Calculations with HSE06 in VASP give the band gaps shown here. The set holds 9 crystals of space group Pmmn. Structure relaxation was done separately, with r2SCAN. One column is different. The mean atomic mass comes from the formula, not from the calculations.

```
crystal,band gap (eV),mean atomic mass (u)
MgHgO2,0.67,64.22
HfTiO4,3.72,48.39
Nb2O5,3.75,37.97
ScInN2,2.95,46.95
MgCdO2,2.51,42.18
Ta2O5,3.79,63.13
Ag3Sn,0.00,110.58
MgZnO2,4.20,30.42
Cd2SeS,0.64,83.96
```

Crystals with a larger band gap mostly have a lower mean atomic mass. The trend is not strict. Take Ta2O5 and MgCdO2. Ta2O5 has the larger band gap, 3.79 eV against 2.51 eV. But its mean atomic mass is higher, 63.13 u against 42.18 u.